### Crystals of space group R32: density and lattice parameter a

For 9 crystals of space group R32, the density and lattice parameter a were calculated with PET-OMAD-S+D3(BJ) using UPET. The results are collected in the following table. The column for mean atomic mass requires no calculation, since it is determined by the chemical formula.

```
crystal     mean atomic mass (u)  density (g/cm³)  a (Å)
NaLiTa2S6                     58             5.06   6.46
Mg6P3Br2Cl                    36             2.65   7.74
YAl2InO6                      35             5.98   5.20
Al3InO6                       29             5.15   4.94
AlGaO3                        29             5.34   4.87
YAl5N6                        26             3.96   5.88
ScAlO3                        24             4.03   5.04
ScAl5N6                       22             3.60   5.80
Al5BN6                        19             3.42   5.41
```

- As a rule, though not without exceptions, a higher density is accompanied by a smaller lattice parameter a.
- The trend does not hold for all pairs. The density of NaLiTa2S6 is higher than that of Al5BN6 (5.06 g/cm³ against 3.42 g/cm³), but its lattice parameter a is larger (6.46 Å against 5.41 Å).
- Another case of this kind concerns YAl2InO6 and Al3InO6. The density of YAl2InO6, at 5.98 g/cm³, is higher than the 5.15 g/cm³ found for Al3InO6. Nevertheless, its lattice parameter a is larger, with 5.20 Å compared with 4.94 Å.
- The lattice parameter a ranges from 4.87 Å for AlGaO3 to 7.74 Å for Mg6P3Br2Cl.
- The crystals NaLiTa2S6 and Al3InO6 have nearly the same density (5.06 g/cm³ and 5.15 g/cm³) but clearly different values of lattice parameter a (6.46 Å and 4.94 Å).

Whether all of these crystals can actually be made is not addressed by calculations of this kind. Several exist only on paper.